Each row of the table is one of 10 crystals of space group P4mm, and the columns give the maximum zone-centre phonon frequency without LO shift, Fermi velocity, minimum optical phonon frequency and mean nearest-neighbour distance. These numbers were not measured but calculated, with PBEsol in VASP.

```
crystal   max. phonon at Γ, no LO shift (cm⁻¹)  mean Fermi velocity (×10⁵ m/s)  min. optical phonon at Γ (cm⁻¹)  mean nearest-neighbour distance (Å)
Nb2CuAg                                 200.81                           3.536                            123.1                                2.726
ZnAlCd                                  278.40                          10.469                             37.5                                2.679
ZnAlGa                                  255.84                          12.313                             22.1                                2.672
CuPtIrRu                                256.24                           4.870                            100.1                                2.628
TiAlCuPt                                316.04                           3.431                            111.2                                2.582
NiCu2Ir                                 270.03                           2.785                            115.2                                2.507
NbCo2Mo                                 244.23                           2.931                            152.6                                2.490
NiRuSiGe                                363.88                           4.929                            114.3                                2.479
NiIrSi2                                 409.89                           4.280                            142.1                                2.355
CoNiSiGe                                374.40                           3.425                            160.2                                2.349
```

As a rule, crystals with a larger mean nearest-neighbour distance have a lower maximum zone-centre phonon frequency without LO shift, though the rule does not hold in every case. We can see an exception when we compare ZnAlCd with NbCo2Mo. ZnAlCd has the larger mean nearest-neighbour distance (2.679 Å against 2.490 Å), and yet its maximum zone-centre phonon frequency without LO shift of 278.40 cm⁻¹ is higher than the 244.23 cm⁻¹ of NbCo2Mo. Looking only at the mean nearest-neighbour distance, we could hardly tell NbCo2Mo (2.490 Å) from NiRuSiGe (2.479 Å). Their maximum zone-centre phonon frequency without LO shift, however, is clearly different, with 244.23 cm⁻¹ for NbCo2Mo and 363.88 cm⁻¹ for NiRuSiGe. These results say nothing about whether each crystal can be made in practice. A few of them exist only on paper.